## A table of electron affinity, mean nearest-neighbour distance, ionisation energy and surface energy for films that contain nitrogen

The table lists the electron affinity, mean nearest-neighbour distance, ionisation energy and surface energy of 13 films that contain nitrogen, calculated with PBEsol in the unnamed code.

| crystal | crystal structure | film | electron affinity (eV) | mean nearest-neighbour distance (Å) | ionisation energy (eV) | surface energy (J/m²) |
|---|---|---|---|---|---|---|
| AcN(10-10) | wurtzite | 7.3 Å | 1.885 | 2.3657 | 2.066 | 0.75 |
| ScAlN2(010) | Pna2_1 | 10.3 Å | 2.035 | 1.9027 | 4.441 | 1.86 |
| ScN(110) | zinc blende | 6.8 Å | 2.061 | 2.0243 | 3.659 | 1.67 |
| ZrZnN2(11-20) | P3m1 | 8.2 Å | 2.318 | 1.9595 | 4.434 | 1.59 |
| Sc4AlInN6(010) | C2/m | 9.4 Å | 2.616 | 2.0640 | 3.573 | 2.67 |
| YSc2InN4(100) | I-4m2 | 6.9 Å | 2.893 | 2.2154 | 3.763 | 1.08 |
| ScAlGaN3(11-20) | P3m1 | 4.8 Å | 3.117 | 1.8824 | 4.513 | 1.79 |
| ScInN2(110) | P4/mmm | 11.4 Å | 3.796 | 2.2286 | 3.868 | 1.04 |
| ZnAlNO(100) | Pca2_1 | 13.7 Å | 3.900 | 1.8404 | 5.626 | 1.63 |
| AlGaAsN(11-20) | P3m1 | 7.0 Å | 3.988 | 2.0110 | 4.909 | 0.12 |
| AlAsN2O(010) | Cc | 5.8 Å | 4.383 | 1.7208 | 6.173 | 1.55 |
| In6PN5(10-10) | P31m | 5.5 Å | 4.418 | 2.1190 | 5.165 | 1.35 |
| GaIn3AsN3(11-20) | P3m1 | 7.1 Å | 4.505 | 2.1061 | 4.624 | 0.56 |

Crystals with a larger electron affinity mostly have a higher ionisation energy as well. Sc4AlInN6(010) and ScAlN2(010) break the pattern. The electron affinity is 2.616 eV for Sc4AlInN6(010) and 2.035 eV for ScAlN2(010), yet the ionisation energy of Sc4AlInN6(010), 3.573 eV, is lower than the 4.441 eV of ScAlN2(010). The ionisation energy of AlAsN2O(010), 6.173 eV, is the highest value in the table, and that of AcN(10-10), 2.066 eV, is the lowest.